This table holds calculated volume per atom, density and formation energy for 11 crystals that contain palladium. The method is PBEsol, and the program is VASP 6.6.1. Mean atomic mass comes straight from the formula, not from the calculations.

| crystal | structure | volume per atom (Å³) | density (g/cm³) | formation energy (eV/atom) | mean atomic mass (u) |
|---|---|---|---|---|---|
| BaPd2As2 | P4/mmm | 21.01 | 7.90 | -0.78 | 100.00 |
| BaPd3O4 | Cmmm | 15.71 | 6.88 | -0.91 | 65.07 |
| AgAuPd2 | Pmm2 | 15.63 | 13.75 | -0.05 | 129.42 |
| TiNb2PdSi4 | Pm | 14.79 | 6.35 | -0.55 | 56.55 |
| In3Ni2Cu3Pd4 | P3m1 | 14.41 | 10.35 | -0.21 | 89.85 |
| Ni4Pd3SiGe4 | I4mm | 13.53 | 8.92 | -0.36 | 72.72 |
| Ni4CuPdSn2 | R-3m | 13.20 | 10.10 | -0.23 | 80.27 |
| AlGaNiPd | P4mm | 12.98 | 8.37 | -0.64 | 65.45 |
| Cu6AuPd | Fm-3m | 12.51 | 11.36 | -0.08 | 85.58 |
| Fe2CoPd | P4mm | 12.07 | 9.53 | 0.00 | 69.26 |
| MnFe6Pd | P4/mmm | 11.65 | 8.85 | 0.11 | 62.05 |

The formation energy ranges from -0.91 eV/atom for BaPd3O4 up to 0.11 eV/atom for MnFe6Pd. Crystals with a higher formation energy mostly have a smaller volume per atom. Compare AgAuPd2 and AlGaNiPd. The formation energy of AgAuPd2 is higher, -0.05 eV/atom against -0.64 eV/atom, but its volume per atom is larger: 15.63 Å³ against 12.98 Å³.